## Crystals of three elements: formation energies

Listed here are 13 crystals of three elements together with their formation energies. The values were computed with PBE in Quantum ESPRESSO 7.5. Unlike the other columns, the mean atomic mass was not calculated but derived from the formula.

| crystal | mean atomic mass (u) | formation energy (eV/atom) |
|---|---|---|
| NiAg2Ru (R3m) | 93.88 | 0.2662 |
| Si4GeSn2 (R3m) | 60.34 | 0.1610 |
| Fe4PdRu (Cmmm) | 71.81 | 0.1042 |
| LiCu3Sn2 (P-3m1) | 72.50 | 0.0300 |
| In6Sb5P (P-3m1) | 110.72 | 0.0248 |
| AlIn4Sb5 (I-4) | 109.51 | -0.1327 |
| NiSnSe (P2_13) | 85.46 | -0.3358 |
| AlGa2As3 (R3) | 65.20 | -0.3837 |
| Co3RuSi8 (Cmmm) | 41.88 | -0.3980 |
| GaAlP2 (Ima2) | 39.66 | -0.5304 |
| Na3SeS2 (P4/mmm) | 35.34 | -0.6023 |
| V5CN4 (I4/m) | 32.27 | -0.9111 |
| TaNb3O8 (Cmmm) | 48.97 | -2.5393 |

The data show that a higher mean atomic mass is usually found alongside a higher formation energy. Compared with AlIn4Sb5, Si4GeSn2 has a higher formation energy, 0.1610 eV/atom against -0.1327 eV/atom. Its mean atomic mass, however, is lower: 60.34 u against 109.51 u. Likewise, NiAg2Ru has the higher formation energy when compared with In6Sb5P, with 0.2662 eV/atom against 0.0248 eV/atom. Its mean atomic mass is nevertheless lower: 93.88 u for NiAg2Ru and 110.72 u for In6Sb5P.